# Calculated band gaps of crystals of space group C2/m that contain oxygen

With Quantum ESPRESSO, the band gaps were computed at the revPBE level for 10 crystals of space group C2/m that contain oxygen, which are collected in the following table. Prior to these calculations, all structures were relaxed with PBE. Unlike the other columns, the mean atomic mass is determined by the composition alone and does not come from the calculations.

```
crystal        mean atomic mass (u)  band gap (eV)
Co2PdPtO4                      60.4           0.00
VO2                            27.6           0.00
Ti3NbO8                        30.4           0.00
Sr3CdFe2O6                     48.6           0.00
Ru2PbAs2H2O10                  42.4           0.18
KLaPdO3                        55.4           0.37
CdSnO3                         55.8           0.83
MgSnO3                         38.2           2.09
NaTi2BiO6                      42.4           2.87
NaZr2BiO6                      51.0           3.40
```

Within this set of crystals, the mean atomic mass cannot be inferred from the band gap, since no clear connection between the two is present.